Table lists 15 films with (001) faces with density of states near the Fermi level and work function, calculated with rev-vdW-DF2 in CP2K 2026.2. Before the runs, all structures had been relaxed with PBEsol.

| crystal | crystal structure | film | DOS within 0.2 eV of the Fermi level (states/eV per atom) | work function (eV) |
|---|---|---|---|---|
| PtSi(001) | Pnma | 5.9 Å | 0.532 | 4.9 |
| VWC2(001) | – | 8 Å, W at the surface | 0.538 | 4.6 |
| W2MoSi6(001) | Fmmm | 6.8 Å | 0.683 | 4.6 |
| VC(001) | – | 8 Å, V at the surface | 0.601 | 4.6 |
| Ag(001) | fcc | 18.2 Å | 0.259 | 4.6 |
| Ta2NbSi6(001) | C222 | 13.1 Å | 0.657 | 4.5 |
| IrSn4(001) | Ccce | 12.6 Å | 0.592 | 4.4 |
| YP(001) | rock salt | 11.2 Å | 0.079 | 4.3 |
| TiSi(001) | Pnma | 7.4 Å | 1.028 | 4.2 |
| Ti2Si3Ge(001) | P2/c | 4.3 Å | 0.761 | 4.2 |
| MoGe2(001) | Pnma | 17.1 Å | 0.310 | 4.1 |
| Ti4ZnAs4Se(001) | I4/mmm | 7.6 Å | 0.922 | 4.1 |
| Hf2TiN3(001) | Immm | 14.0 Å | 0.501 | 3.8 |
| Ti2N(001) | I4_1/amd | 11.0 Å | 0.596 | 3.7 |
| LiAlSi(001) | P4/nmm | 6.6 Å | 0.134 | 3.5 |

Checked density of states near the Fermi level against work function: no clear connection in these data. 5 crystals contain titanium. Their mean work function is 4.0 eV, against 4.4 eV for the rest. PtSi(001) has the largest work function in the table, 4.9 eV. LiAlSi(001) has the smallest, 3.5 eV.